### Crystals of space group Cmmm that contain vanadium: minimum optical phonon frequency, maximum zone-centre phonon frequency without LO shift and mean nearest-neighbour distance

The minimum optical phonon frequency, maximum zone-centre phonon frequency without LO shift and mean nearest-neighbour distance given here for 16 crystals of space group Cmmm that contain vanadium are calculated values (MACE-MPA-0, MACE 0.3.16). Unlike the other columns, the mean atomic mass was derived from the formula.

| crystal | mean atomic mass (u) | min. optical phonon at Γ (cm⁻¹) | max. phonon at Γ, no LO shift (cm⁻¹) | mean nearest-neighbour distance (Å) |
|---|---|---|---|---|
| V2O5 | 25.98 | -391 | 622.8 | 1.8433 |
| VGaO4 | 30.78 | -247 | 735.9 | 1.9095 |
| VCdO3 | 42.27 | -312 | 839.6 | 1.9256 |
| V3PbO8 | 40.67 | -134 | 714.3 | 1.9381 |
| TiNbV2O8 | 30.89 | -353 | 674.4 | 1.9853 |
| VBiN2F2 | 54.32 | -150 | 732.9 | 1.9964 |
| TaNb2VO8 | 45.47 | 78 | 704.4 | 2.0133 |
| V4CN3 | 32.23 | 21 | 579.3 | 2.0224 |
| V4AlGaB4 | 34.37 | 129 | 872.0 | 2.0507 |
| VBiSe2O2 | 74.98 | -133 | 604.2 | 2.2768 |
| NbVS4 | 45.35 | 43 | 349.5 | 2.3573 |
| VWSe4 | 91.78 | 22 | 230.1 | 2.4829 |
| VSi | 39.51 | 20 | 346.7 | 2.4943 |
| NbVSe4 | 76.62 | 22 | 217.2 | 2.5115 |
| TaV | 115.95 | 142 | 174.7 | 2.6783 |
| NbV | 71.92 | 166 | 192.2 | 2.6863 |

With some exceptions, the crystals with a larger mean nearest-neighbour distance are also those with a higher minimum optical phonon frequency. Compared with TaNb2VO8, VSi has a larger mean nearest-neighbour distance (2.4943 Å against 2.0133 Å) and nevertheless a lower minimum optical phonon frequency (20 cm⁻¹ against 78 cm⁻¹). For the 7 crystals that contain oxygen, the mean minimum optical phonon frequency is -213 cm⁻¹. For the remaining crystals it is 46 cm⁻¹.

Imaginary phonon frequencies are listed as negative values. A structure with such a mode is not stable in the form given.